For 16 crystals of space group P3m1 that contain nitrogen, the following table gives the formation energy, transverse speed of sound and elastic constant C13. These values come from calculations with MACE-MPA-0, carried out in MACE 0.3.16.

```
crystal     formation energy (eV/atom)  transverse speed of sound (km/s)  C13 (GPa)
HfVN2                          -1.4102                               3.3     169.79
ZrHf2Nb3N6                     -1.3992                               3.2     241.64
HfTiCrN3                       -1.3427                               3.6     166.30
TaAlN2                         -0.9758                               2.9     164.15
Ti3W3C2N4                      -0.8170                               2.7     208.77
Al5GaP3N3                      -0.7570                               4.1      86.81
AlGa3PN3                       -0.5459                               3.7      68.54
WMo7N8                         -0.3622                               4.4     273.99
HfW5CN5                        -0.3177                               3.3     265.49
GaBPN                          -0.3080                               3.7      42.70
MgSnN2                         -0.3022                               3.3      68.05
TaW5N6                         -0.2531                               1.9     142.02
AlIn2P2N                       -0.1671                               2.8      48.43
InBPN                          -0.1001                               2.8      47.35
GaIn3As2N2                      0.0122                               2.3      48.97
HgSiBiN                         0.4424                               1.2      34.50
```

The table suggests that the formation energy runs against the elastic constant C13, so that a higher elastic constant C13 generally goes along with a lower formation energy. Compare WMo7N8 with HfTiCrN3: WMo7N8 has the higher elastic constant C13, 273.99 GPa against 166.30 GPa, while its formation energy of -0.3622 eV/atom is higher than the -1.3427 eV/atom of HfTiCrN3. The same reversal appears when HfW5CN5 is compared with TaAlN2. The elastic constant C13 of HfW5CN5, 265.49 GPa, is higher than that of TaAlN2, 164.15 GPa, whereas the formation energy of HfW5CN5 is higher, at -0.3177 eV/atom against -0.9758 eV/atom. WMo7N8 stands out with an elastic constant C13 of 273.99 GPa, the highest in the table, while the elastic constant C13 of HgSiBiN, at 34.50 GPa, is the lowest. The 4 crystals that contain tungsten have a mean elastic constant C13 of 222.57 GPa, compared with 98.94 GPa for the remaining ones.